The table below listed the surface energy, ionisation energy, band gap and mean nearest-neighbour distance of 9 films with (010) faces that contain oxygen, all calculated with PBEsol in VASP.

| crystal | crystal structure | film | surface energy (J/m²) | ionisation energy (eV) | band gap (eV) | mean nearest-neighbour distance (Å) |
|---|---|---|---|---|---|---|
| TiO2(010) | Pbcn | 8.2 Å | 1.002 | 7.19 | 2.650 | 1.838 |
| Li2PdO2(010) | Immm | 3.8 Å | 0.687 | 3.77 | 1.336 | 1.925 |
| ZrHfO4(010) | Pmmn | 3.6 Å | 0.986 | 6.18 | 3.651 | 1.979 |
| In2O3(010) | Pbcn | 11.1 Å | 1.430 | 6.46 | 0.321 | 2.117 |
| La2MgTiO6(010) | P2_1/c | 8.4 Å | 1.174 | 5.88 | 3.031 | 2.017 |
| HfO2(010) | P2_1/c | 10.3 Å | 2.712 | 3.67 | 1.887 | 2.018 |
| TiGeO4(010) | Cmmm | 12.9 Å | 0.924 | 7.80 | 1.340 | 1.865 |
| LaTaO4(010) | Cmc2_1 | 22.0 Å | 0.756 | 6.31 | 3.269 | 2.021 |
| ZrO2(010) | P2_1/c | 5.2 Å | 2.421 | 3.83 | 2.247 | 1.977 |

Reading down the column, we found the largest band gap for ZrHfO4(010) (3.651 eV) and the smallest band gap for In2O3(010) (0.321 eV). We found no clear connection between band gap and surface energy among these crystals.